# Calculated band gap and lattice parameter c for crystals of space group C222

For 7 crystals of space group C222 I calculated the band gap and lattice parameter c with optPBE-vdW, using VASP 6.6.1, and collected the results below. Mean atomic mass is listed for reference. It follows from the formula.

| crystal | mean atomic mass (u) | band gap (eV) | c (Å) |
|---|---|---|---|
| Ti2NbSi4Ge2 | 49.58 | 0.0 | 6.6955 |
| Ti2MoSi4Ge2 | 49.92 | 0.0 | 6.6093 |
| Ti2VSi4Ge2 | 44.92 | 0.0 | 6.6104 |
| Ti2TaSi4Ge2 | 59.36 | 0.0 | 6.6886 |
| Al5InSb6 | 81.69 | 0.8 | 6.3149 |
| Al5InAs6 | 58.27 | 1.3 | 5.8210 |
| Al5InP6 | 36.30 | 1.8 | 5.5891 |

Lattice parameter c and band gap tend to move in opposite directions here. The crystals with a larger lattice parameter c mostly show a smaller band gap. Of all the crystals here, Al5InP6 has the smallest lattice parameter c, 5.5891 Å, and Ti2NbSi4Ge2 the largest, 6.6955 Å.